Calculated density of states near the Fermi level and work function for films with (010) faces that contain cobalt

This brief covers 8 films with (010) faces that contain cobalt. For each, it gives density of states near the Fermi level and work function. The values come from r2SCAN calculations run in VASP 6.6.1. All crystal structures come from an earlier relaxation with PBE.

```json
[
  {"crystal": "CoAuSe4(010)", "crystal structure": "P2_1/c", "film": "9.0 Å", "DOS within 0.2 eV of the Fermi level (states/eV per atom)": 0.56, "work function (eV)": 5.230},
  {"crystal": "CoNiSi2(010)", "crystal structure": "Pmn2_1", "film": "10.4 Å", "DOS within 0.2 eV of the Fermi level (states/eV per atom)": 0.66, "work function (eV)": 5.031},
  {"crystal": "VCoSi(010)", "crystal structure": "Pnma", "film": "5.3 Å", "DOS within 0.2 eV of the Fermi level (states/eV per atom)": 1.34, "work function (eV)": 4.738},
  {"crystal": "Fe3CoNi2(010)", "crystal structure": "C2/m", "film": "7.2 Å", "DOS within 0.2 eV of the Fermi level (states/eV per atom)": 0.86, "work function (eV)": 4.644},
  {"crystal": "CoNiCu(010)", "crystal structure": "Imm2", "film": "7.2 Å", "DOS within 0.2 eV of the Fermi level (states/eV per atom)": 0.76, "work function (eV)": 4.493},
  {"crystal": "CoNiSiGe(010)", "crystal structure": "Pmc2_1", "film": "17.7 Å", "DOS within 0.2 eV of the Fermi level (states/eV per atom)": 0.35, "work function (eV)": 4.329},
  {"crystal": "Al6Co(010)", "crystal structure": "Immm", "film": "7.5 Å", "DOS within 0.2 eV of the Fermi level (states/eV per atom)": 0.47, "work function (eV)": 4.122},
  {"crystal": "ScCoSi(010)", "crystal structure": "Pnma", "film": "8.0 Å", "DOS within 0.2 eV of the Fermi level (states/eV per atom)": 0.82, "work function (eV)": 4.116}
]
```

The density of states near the Fermi level and the work function show no clear relation in this table. No crystal here exceeds VCoSi(010) in density of states near the Fermi level, at 1.34 states/eV per atom. None falls below CoNiSiGe(010), at 0.35 states/eV per atom.